**Point defects in crystals that contain molybdenum, calculated gap between filled and empty levels and defect formation energy**

The table lists the gap between filled and empty levels and defect formation energy of 13 point defects in crystals that contain molybdenum, calculated with PBE in VASP.

```
crystal     crystal structure                                             defect  gap between filled and empty levels (eV)  defect formation energy (eV)
WMoO6                    P4cc                        W vacancy, cell of 31 atoms                                     0.000                          17.8
Li2ZrMoO6                  R3                Mo-on-Zr antisite, cell of 40 atoms                                     0.000                           4.6
W3MoO12                    P4          W vacancy (site 3 of 3), cell of 31 atoms                                     0.000                          16.8
Ba2MnMoO6               Fm-3m                       Ba vacancy, cell of 29 atoms                                     0.000                           4.9
MgMo2P2O10                 P1         Mo vacancy (site 2 of 2), cell of 29 atoms                                     0.023                           0.8
TiMoBi2O8                  C2  Ti-on-Bi antisite (site 2 of 2), cell of 24 atoms                                     0.034                          -2.9
Cr2MoSi6                 C222                Cr-on-Mo antisite, cell of 36 atoms                                     0.227                           0.2
MoS2                        –          Mo-on-S antisite, sheet, cell of 36 atoms                                     0.288                           3.9
WMoS4                       –           S-on-W antisite, sheet, cell of 36 atoms                                     0.468                           6.0
KAlMo2O8                P-3m1                       Mo vacancy, cell of 35 atoms                                     0.633                          12.1
MoTe2                       –                Te vacancy, sheet, cell of 35 atoms                                     0.828                           2.4
Mo3Se2S4                    –          S-on-Se antisite, sheet, cell of 36 atoms                                     1.582                          -0.3
MgMoH2O5                  P-1                       Mo vacancy, cell of 35 atoms                                     2.254                          11.0
```

For these crystals, the gap between filled and empty levels and the defect formation energy appear unrelated.

Defect energies are stated for neutral defects, with the pure elements as the reservoir for atoms added or removed.